## Computed mean nearest-neighbour distance and formation energy of crystals that contain oxygen

The table lists the mean nearest-neighbour distance and formation energy of 11 crystals that contain oxygen, calculated with SevenNet-l3i5+D3(BJ) in SevenNet. We take the mean atomic mass from the formula. It is not a calculation result.

| crystal | mean nearest-neighbour distance (Å) | formation energy (eV/atom) | mean atomic mass (u) |
|---|---|---|---|
| YAgH4O4 (P2/m) | 1.2555 | −1.48 | 26.48 |
| LaY3I4O4 (I4mm) | 2.6301 | −2.93 | 81.44 |
| ZrHf2TiO8 (I-42m) | 1.9775 | −3.40 | 52.01 |
| Ba2ZrTiO6 (Pmm2) | 2.1529 | −3.24 | 50.97 |
| CaSnO3 (Pnma) | 2.1303 | −2.38 | 41.36 |
| TiGe3O8 (Immm) | 1.9026 | −2.03 | 32.81 |
| TiSiO4 (R-3m) | 1.6950 | −2.78 | 23.32 |
| YScAl2O6 (I-42m) | 1.9438 | −3.28 | 28.38 |
| Sr2SiCO6 (R32) | 1.6489 | −2.52 | 31.13 |
| SiGeO4 (P2_1) | 1.6437 | −2.19 | 27.45 |
| BaMgTi2O6 (R3m) | 1.9701 | −2.92 | 35.34 |

The mean nearest-neighbour distance ranges from 1.2555 Å for YAgH4O4 up to 2.6301 Å for LaY3I4O4. A larger mean nearest-neighbour distance usually goes with a higher mean atomic mass in this set. TiSiO4 and SiGeO4 go the other way. TiSiO4 has the larger mean nearest-neighbour distance, 1.6950 Å against 1.6437 Å, and still its mean atomic mass is lower, 23.32 u against 27.45 u. ZrHf2TiO8 and YScAl2O6 share almost the same mean nearest-neighbour distance (1.9775 Å, 1.9438 Å) and still differ clearly in mean atomic mass (52.01 u, 28.38 u).